The basal-plane lattice thermal conductivity at 300 K, Debye temperature and density shown here for 7 crystals that contain arsenic come from PBEsol calculations run in VASP.

```
crystal             basal-plane lattice thermal conductivity at 300 K (W/(m K))  elastic Debye temperature (K)  density (g/cm³)
AlGa2As2P (I-4m2)                                                         39.62                            377            4.395
In2AsP (P-4m2)                                                            37.57                            259            5.203
AlInAsP (P3m1)                                                            32.13                            323            4.265
Al3Ga3AsP5 (P3m1)                                                         44.41                            440            3.478
Al4Sb3As (P3m1)                                                           24.59                            293            4.112
Al2GaAs2P (P3m1)                                                          35.35                            395            3.830
AlGa2InAs4 (I-42m)                                                        18.66                            312            5.016
```

With 440 K, Al3Ga3AsP5 has the highest Debye temperature listed, while In2AsP has the lowest at 259 K. Where the Debye temperature is higher, the density tends to be lower. Not every pair follows this. For AlGa2As2P, the Debye temperature is higher than for Al4Sb3As (377 K against 293 K), but the density is higher (4.395 g/cm³ against 4.112 g/cm³). The 4 crystals that contain gallium have a mean Debye temperature of 381 K, the others one of 292 K.